# Density of states near the Fermi level and density of crystals that contain zirconium

We report here the density of states near the Fermi level and density of 8 crystals that contain zirconium, as calculated at the PBE level in VASP 6.6.1. It should be borne in mind that the mean atomic mass is determined by the formula and not by the calculations.

| crystal | mean atomic mass (u) | DOS within 0.2 eV of the Fermi level (states/eV per atom) | density (g/cm³) |
|---|---|---|---|
| ZrHf2N2 (R-3m) | 95.24 | 0.37 | 11.15 |
| ZrHfCO (P4/mmm) | 74.43 | 0.36 | 10.02 |
| ZrHfSi2Ge2 (C2) | 78.52 | 0.33 | 7.56 |
| Zr2NbCN2 (P-3m1) | 52.56 | 0.33 | 7.30 |
| ZrSe (NiAs type) | 85.10 | 0.37 | 7.04 |
| ZrTi2Nb2N5 (R3m) | 44.28 | 0.40 | 6.95 |
| Zr5Nb (Pmmm) | 91.50 | 1.48 | 6.82 |
| ZrNiP2 (P4/nmm) | 52.97 | 0.43 | 6.02 |

Crystals with a higher density generally have a lower density of states near the Fermi level. This tendency is not without exceptions. ZrHf2N2 has a higher density than Zr2NbCN2 (11.15 g/cm³ against 7.30 g/cm³), yet its density of states near the Fermi level is higher (0.37 states/eV per atom against 0.33 states/eV per atom).

ZrTi2Nb2N5 and Zr5Nb have almost the same density (6.95 g/cm³ and 6.82 g/cm³) but clearly different values of the density of states near the Fermi level (0.40 states/eV per atom and 1.48 states/eV per atom). Averaged over the 3 crystals that contain niobium, the density of states near the Fermi level is 0.74 states/eV per atom. For the other crystals the mean is 0.37 states/eV per atom. With PBE, calculated volumes are generally a little too large, which makes the densities slightly too low.